Crystals of space group Pm compared by Young's modulus, mean nearest-neighbour distance and density

Calculations with SevenNet-0 in SevenNet 0.13.0 give the Young's modulus, mean nearest-neighbour distance and density of 15 crystals of space group Pm, collected in the table below.

| crystal | Young's modulus (GPa) | mean nearest-neighbour distance (Å) | density (g/cm³) |
|---|---|---|---|
| Ni8Si3Ge5 | 90 | 2.342 | 7.27 |
| ZrHfRe2Si2 | 142 | 2.585 | 11.99 |
| Ni4Pt2Si5Ge | 60 | 2.374 | 8.87 |
| Zn2Hg2Te3Se | 32 | 2.647 | 6.53 |
| Si4GeSnN8 | 199 | 1.772 | 4.15 |
| ScBiSb2Te4Se2 | 15 | 2.858 | 5.98 |
| BaTiSO2 | 73 | 2.158 | 4.52 |
| Co3RuSiGe | 130 | 2.365 | 8.73 |
| Al3GaIn4N8 | 185 | 1.991 | 5.61 |
| Ti3Al5Co4 | 109 | 2.531 | 5.26 |
| Ta2W2Si5Ge3 | 145 | 2.637 | 10.07 |
| Hg4Se3S | 25 | 2.657 | 7.44 |
| MnFe2NiB4 | 207 | 1.955 | 6.92 |
| BaCaLiMgZn2 | 19 | 3.018 | 3.54 |
| TiSi2SnO8 | 312 | 1.863 | 4.96 |

Where the mean nearest-neighbour distance is larger, the Young's modulus is mostly lower. Not every pair fits. With a mean nearest-neighbour distance of 2.637 Å, Ta2W2Si5Ge3 is ahead of BaTiSO2 at 2.158 Å, but its Young's modulus of 145 GPa is higher than the 73 GPa of BaTiSO2. Ta2W2Si5Ge3 and Hg4Se3S have nearly the same mean nearest-neighbour distance, 2.637 Å and 2.657 Å, but clearly different Young's moduli: 145 GPa and 25 GPa. TiSi2SnO8 tops the list for Young's modulus with 312 GPa, while ScBiSb2Te4Se2 comes last with 15 GPa.